Here we collect the minimum direct gaps of 13 crystals that contain arsenic. The values come from calculations with r2SCAN+D3(BJ), run in GPAW. Before these calculations, the structures were relaxed with a different method, PBE. Unlike the other columns, the mean atomic mass is not computed. It is fixed by the formula.

| crystal | structure | mean atomic mass (u) | minimum direct gap (eV) |
|---|---|---|---|
| InAgAsCl | I2_12_12_1 | 83.27 | 0.7 |
| Al2Ga4As3P3 | P3m1 | 54.21 | 1.2 |
| GaAl3As4 | P-4m2 | 56.29 | 1.8 |
| AlGa5As6 | C222 | 68.76 | 0.9 |
| Al3InAs4 | P-4m2 | 61.93 | 1.6 |
| GaInAsP | Pmm2 | 72.61 | 0.5 |
| In2AsP | P3m1 | 83.88 | 0.3 |
| Al5Sb2As2P | Imm2 | 55.92 | 0.9 |
| GaIn2As2P | I-4m2 | 80.03 | 0.3 |
| GaBSbAs | R3m | 69.30 | 1.0 |
| AlInSbAs | R3m | 84.62 | 0.3 |
| Ga6AsP5 | P3m1 | 54.01 | 1.3 |
| AlInSbAs | Pmm2 | 84.62 | 0.4 |

With 56.29 u and 55.92 u, GaAl3As4 and Al5Sb2As2P hardly differ in mean atomic mass. In minimum direct gap they clearly do, with 1.8 eV and 0.9 eV. There is an inverse trend between the mean atomic mass and the minimum direct gap. Crystals with a higher mean atomic mass mostly show a smaller minimum direct gap. GaAl3As4 and Al2Ga4As3P3 break the pattern. The mean atomic mass is 56.29 u for GaAl3As4 and 54.21 u for Al2Ga4As3P3. The minimum direct gap is 1.8 eV for GaAl3As4 and 1.2 eV for Al2Ga4As3P3, so that of GaAl3As4 is larger. We can split the table in two. The 7 crystals that contain indium average 0.6 eV in minimum direct gap. The others average 1.2 eV.